### Crystals that contain nickel: mean nearest-neighbour distance and density

The table below lists the mean nearest-neighbour distance and density of 9 crystals that contain nickel, which we calculate with r2SCAN in the unnamed plane-wave code. We take the mean atomic mass from the formula, not from the calculations.

| crystal | mean nearest-neighbour distance (Å) | density (g/cm³) | mean atomic mass (u) |
|---|---|---|---|
| Zn2NiO3 (P-3m1) | 2.11 | 6.9 | 39.57 |
| Al2Ni5Cu (I4/mmm) | 2.49 | 7.7 | 51.37 |
| Zr6NiTe2 (P-62m) | 2.82 | 7.5 | 95.69 |
| YNi2 (cubic Laves) | 2.66 | 7.6 | 68.76 |
| NiIr2RuSi8 (P2/m) | 2.38 | 7.3 | 64.07 |
| Ni3Ag2Sn2 (Cm) | 2.52 | 9.0 | 89.89 |
| Ta2Ni (I4/mcm) | 2.56 | 15.1 | 140.20 |
| Cd3Ni3Au2 (Pmmm) | 2.72 | 12.2 | 113.41 |
| NiIrSi2 (Pmn2_1) | 2.35 | 9.6 | 76.77 |

For mean nearest-neighbour distance, the values run between 2.11 Å for Zn2NiO3 and 2.82 Å for Zr6NiTe2. In most cases, a higher mean atomic mass goes together with a larger mean nearest-neighbour distance.

One departure is seen for Ni3Ag2Sn2, whose mean atomic mass of 89.89 u is higher than the 68.76 u of YNi2, while its mean nearest-neighbour distance of 2.52 Å is smaller than the 2.66 Å of YNi2. Ta2Ni and Zr6NiTe2 likewise go against it. With 140.20 u, Ta2Ni has a higher mean atomic mass than Zr6NiTe2 with 95.69 u, yet the mean nearest-neighbour distance of Ta2Ni (2.56 Å) is smaller than that of Zr6NiTe2 (2.82 Å).